For 6 films with (110) faces, the table gives the mean nearest-neighbour distance, density of states near the Fermi level and work function calculated with PBE in Quantum ESPRESSO.

| crystal | crystal structure | film | mean nearest-neighbour distance (Å) | DOS within 0.2 eV of the Fermi level (states/eV per atom) | work function (eV) |
|---|---|---|---|---|---|
| Pd(110) | fcc | 11.1 Å | 2.7320 | 2.317 | 4.8 |
| Nb(110) | – | 9 Å, Nb at the surface | 2.7664 | 1.346 | 4.5 |
| TaW2Mo2(110) | I4/mmm | 9.0 Å | 2.6730 | 0.751 | 4.6 |
| Ti3Ta2N5(110) | – | 8 Å, Ta at the surface | 2.1131 | 0.577 | 4.1 |
| ZrC(110) | rock salt | 8.3 Å | 2.2705 | 0.445 | 3.5 |
| ScN(110) | rock salt | 8.0 Å | 2.1610 | 0.109 | 3.2 |

Work function ranges from 3.2 eV for ScN(110) to 4.8 eV for Pd(110). The table shows a tendency for a larger work function to go along with a higher density of states near the Fermi level. One exception is TaW2Mo2(110): its work function is larger than that of Nb(110) (4.6 eV against 4.5 eV), yet its density of states near the Fermi level is lower (0.751 states/eV per atom against 1.346 states/eV per atom).